Using PET-OMAD-S in UPET, elastic constant C44, Debye temperature, mean nearest-neighbour distance and minimum optical phonon frequency were calculated for 6 crystals of space group P6_3mc that contain sulfur, and the table gives the results.

```
crystal  C44 (GPa)  elastic Debye temperature (K)  mean nearest-neighbour distance (Å)  min. optical phonon at Γ (cm⁻¹)
ZnS          29.60                            354                               2.3193                            55.92
Li6ZnS4      14.54                            320                               2.3561                            80.02
ZnHgS2       20.88                            229                               2.3739                            26.08
CdS          14.21                            212                               2.5230                            32.40
MgHgS2       12.84                            203                               2.4731                            21.65
HgS          11.39                            152                               2.5424                            18.29
```

On the whole, the crystals with a larger mean nearest-neighbour distance are those with a lower Debye temperature, with some exceptions. CdS runs against this: its mean nearest-neighbour distance is larger than that of MgHgS2 (2.5230 Å against 2.4731 Å), yet its Debye temperature, 212 K, is higher than the 203 K of MgHgS2. The Debye temperature is highest for ZnS (354 K) and lowest for HgS (152 K).